Table of elastic constant C12 and formation energy for crystals of two elements

Calculations with TPSS in VASP gave the elastic constant C12 and formation energy shown below for 7 crystals of two elements.

| crystal | C12 (GPa) | formation energy (eV/atom) |
|---|---|---|
| WS3 (ReO3 type) | 37.4 | 0.058 |
| AlSb (zinc blende) | 38.0 | −0.129 |
| InAs (zinc blende) | 39.5 | −0.208 |
| AlSb (wurtzite) | 34.6 | −0.126 |
| WO3 (ReO3 type) | 46.3 | −2.053 |
| AlAs (zinc blende) | 52.1 | −0.492 |
| GaAs (zinc blende) | 44.1 | −0.340 |

The extremes of elastic constant C12 are 52.1 GPa for AlAs and 34.6 GPa for AlSb (wurtzite). Crystals with a higher formation energy mostly have a lower elastic constant C12.

WS3 departs from the tendency relative to AlSb (wurtzite): a higher formation energy (0.058 eV/atom against −0.126 eV/atom) with a higher elastic constant C12 (37.4 GPa against 34.6 GPa). The series AlAs 52.1 GPa, GaAs 44.1 GPa, InAs 39.5 GPa replaces one element by the next one down its group. The elastic constant C12 decreases at every step.